Computed values of densities of states near the Fermi level, crystals of space group Pm that contain silicon

For 11 crystals of space group Pm that contain silicon, we calculated the densities of states near the Fermi level with LAK, using VASP. The results are collected in the following table. All calculations start from structures relaxed beforehand with PBEsol. The mean atomic mass is taken from the formula of each crystal rather than from the calculations.

```
crystal        DOS within 0.2 eV of the Fermi level (states/eV per atom)  mean atomic mass (u)
Pt3IrSi4                                                            0.20                   111
Pd2PtIrSi4                                                          0.21                    89
Pd2Pt2Si3Ge                                                         0.22                    95
PdPt3Si2Ge2                                                         0.23                   112
CoNiPd2Si2Sn2                                                       0.24                    78
HfTi3Si4                                                            0.24                    54
Ni2PtIrSi4                                                          0.26                    77
Ni2Pd2Si3Ge                                                         0.27                    61
SnGeSiC                                                             0.27                    58
Ti3TaSi4                                                            0.44                    55
HfNb3Si4                                                            0.45                    71
```

The highest density of states near the Fermi level in the table belongs to HfNb3Si4, with 0.45 states/eV per atom, and the lowest to Pt3IrSi4, with 0.20 states/eV per atom. On the whole, a higher mean atomic mass tends to come with a lower density of states near the Fermi level. This does not hold for HfNb3Si4 and HfTi3Si4. The mean atomic mass of HfNb3Si4 is higher (71 u against 54 u), but its density of states near the Fermi level of 0.45 states/eV per atom is higher than the 0.24 states/eV per atom of HfTi3Si4. Splitting the table helps here: the 5 crystals that contain platinum have an average density of states near the Fermi level of 0.22 states/eV per atom, the other crystals one of 0.32 states/eV per atom. Compare HfTi3Si4 and Ti3TaSi4: with a mean atomic mass of 54 u and 55 u, they are very close, yet the density of states near the Fermi level is 0.24 states/eV per atom for one and 0.44 states/eV per atom for the other.